The table below lists the calculated band gap, layer spacing and mean nearest-neighbour distance of 8 sheets that contain arsenic. All values were obtained with PBE+D3(BJ) in GPAW 26.7.0.

```
crystal                       form  band gap (eV)  layer spacing (Å)  mean nearest-neighbour distance (Å)
SiPbAs2                   3 layers            0.0             8.6993                                2.460
Cd2AsBr                   4 layers            0.0             7.1313                                2.638
ZrAsBr     turned 180°, As over Br            1.2             6.7173                                2.687
Si2AsP                    2 layers            1.1             6.6544                                2.304
MgZnAsCl                  3 layers            0.0             6.6449                                2.464
MoAsBr                    4 layers            0.0             6.5187                                2.572
VAsBr                     2 layers            0.0             6.1540                                2.517
Ti2AsPCl2                 2 layers            0.5             5.9041                                2.453
```

The data give no clear sign that the mean nearest-neighbour distance depends on the layer spacing in this set. The mean nearest-neighbour distance ranges from 2.304 Å for Si2AsP up to 2.687 Å for ZrAsBr.